### Calculated maximum zone-centre phonon frequency without LO shift, bulk modulus and mean nearest-neighbour distance for crystals of space group Pm

For 7 crystals of space group Pm, the table gives the maximum zone-centre phonon frequency without LO shift, bulk modulus and mean nearest-neighbour distance. These values come from calculations with MACE-MPA-0, carried out in MACE. The mean atomic mass comes straight from the formula and is not an outcome of the calculations.

| crystal | mean atomic mass (u) | max. phonon at Γ, no LO shift (cm⁻¹) | bulk modulus (GPa) | mean nearest-neighbour distance (Å) |
|---|---|---|---|---|
| La2LuAlO6 | 57.58 | 681.60 | 97 | 2.04 |
| Al3Ni2Cu | 43.65 | 413.96 | 129 | 2.48 |
| Al3InSb2P2 | 62.65 | 383.95 | 65 | 2.49 |
| CoPd5Si2Ge | 79.98 | 361.45 | 167 | 2.41 |
| Fe3Ni5 | 57.62 | 270.90 | 180 | 2.50 |
| Fe3Pt5 | 142.87 | 257.67 | 216 | 2.64 |
| Fe3Pd5 | 87.45 | 244.61 | 152 | 2.62 |

As a rule, though not a strict one, the crystals with a higher maximum zone-centre phonon frequency without LO shift are those with a lower bulk modulus. The tendency does not always hold. For Fe3Ni5 the maximum zone-centre phonon frequency without LO shift is 270.90 cm⁻¹, for Fe3Pd5 it is 244.61 cm⁻¹. The bulk modulus of Fe3Ni5 is 180 GPa, which is higher than the 152 GPa of Fe3Pd5.